Density and volume per atom of crystals of three elements

The 10 crystals of three elements in the table come with their density and volume per atom. These are PBE results from the unnamed code. Note on the mass column: these values come from the formulas, not from the calculations.

```
crystal   structure  mean atomic mass (u)  density (g/cm³)  volume per atom (Å³)
Sc2GaN2      P4/mmm                  37.5            2.313                 26.95
Al3BN2        I-4m2                  20.0            2.795                 11.86
Mg2CdS3      I4/mmm                  42.9            3.752                 18.97
AlB2As3      P4/mmm                  45.6            3.928                 19.26
SrAl4Bi2     I4/mmm                  87.6            3.980                 36.56
CdSiSb2       P-4m2                  96.0            5.016                 31.78
Si3SnSe4      Pm-3m                  64.9            5.050                 21.32
PbSe2I2      I4/mmm                 123.8            5.919                 34.73
EuCd2Sb2      P-3m1                 124.1            6.785                 30.36
HfTeSe5      P6/mmm                 100.1            7.233                 22.99
```

In this table, volume per atom and mean atomic mass tend to rise together. An example against the trend: SrAl4Bi2 has a volume per atom of 36.56 Å³, EuCd2Sb2 one of 30.36 Å³. The mean atomic mass of SrAl4Bi2 is 87.6 u, which is lower than 124.1 u for EuCd2Sb2.

Likewise, Sc2GaN2 and AlB2As3 do not follow the tendency. The volume per atom is larger for Sc2GaN2 (26.95 Å³) than for AlB2As3 (19.26 Å³). The mean atomic mass of Sc2GaN2 is nonetheless lower (37.5 u vs. 45.6 u). The volume per atom ranges from 11.86 Å³ for Al3BN2 to 36.56 Å³ for SrAl4Bi2.

Volumes from PBE tend to be a little too large. As a result, densities are a little too low.